### Work function and surface energy of films with (10-10) faces that contain copper

For 12 films with (10-10) faces that contain copper I have put together the work function and surface energy below. None of these numbers are measured. They come from PBEsol calculations run in VASP 6.6.1.

\begin{tabular}{lrrrr}
\hline
crystal & crystal structure & film & work function (eV) & surface energy (J/m²) \\
\hline
CuPt(10-10) & R-3m & 4.7 Å & 5.37 & 2.1 \\
Al2CuIr(10-10) & P6\_3mc & 3.6 Å & 4.56 & 2.3 \\
AlCu(10-10) & R-3m & 4.0 Å & 4.52 & 1.3 \\
MnInCu4(10-10) & P6\_3mc & 12.7 Å & 4.50 & 1.5 \\
CuAu3Sn4(10-10) & P-3m1 & 11.1 Å & 4.40 & 0.8 \\
CuScO2(10-10) & R-3m & 4.6 Å & 4.39 & 2.1 \\
CuSn(10-10) & NiAs type & 3.6 Å & 4.35 & 0.8 \\
ZnCu(10-10) & R-3m & 3.8 Å & 4.35 & 1.3 \\
CoCuSn2(10-10) & P-3m1 & 10.3 Å & 4.31 & 1.2 \\
Al3Cu(10-10) & P-3m1 & 4.8 Å & 4.30 & 0.8 \\
Cu3AuSn4(10-10) & P-3m1 & 7.2 Å & 4.28 & 0.9 \\
CuH(10-10) & wurtzite & 4.9 Å & 4.23 & 0.6 \\
\hline
\end{tabular}

The work function is largest for CuPt(10-10) (5.37 eV) and smallest for CuH(10-10) (4.23 eV). There is a tendency for a higher surface energy to go with a larger work function. It is a tendency, not a strict rule. An example that does not fit is CuScO2(10-10), whose surface energy of 2.1 J/m² is higher than the 1.3 J/m² of AlCu(10-10), while its work function, at 4.39 eV, is smaller than the 4.52 eV of AlCu(10-10).